Crystals with the cubic perovskite structure: Debye temperature, longitudinal speed of sound and mean nearest-neighbour distance

The Debye temperature, longitudinal speed of sound and mean nearest-neighbour distance shown here were obtained from PET-OMat-S calculations in UPET for 14 crystals with the cubic perovskite structure.

```
crystal  elastic Debye temperature (K)  longitudinal speed of sound (km/s)  mean nearest-neighbour distance (Å)
FeBiTe3                            111                                2.85                                2.771
CsPbCl3                            153                                2.96                                3.105
CsCdBr3                            161                                2.99                                3.044
KZnF3                              402                                5.47                                2.236
KBiO3                              427                                5.26                                2.323
BaTaO3                             427                                5.74                                2.234
PbTiO3                             476                                6.00                                2.150
YVO3                               489                                6.86                                2.106
SrNbO3                             499                                6.88                                2.214
BaZrO3                             519                                6.68                                2.293
KCuH3                              523                                5.71                                2.016
KMgF3                              526                                6.43                                2.194
LaAlO3                             656                                7.50                                2.063
CaTiO3                             747                                8.96                                2.105
```

Crystals with a higher Debye temperature tended to have a smaller mean nearest-neighbour distance. BaZrO3 and PbTiO3 went against this. With 519 K, BaZrO3 had a higher Debye temperature than PbTiO3, which had 476 K. Even so, the mean nearest-neighbour distance of BaZrO3, 2.293 Å, was larger than that of PbTiO3, 2.150 Å.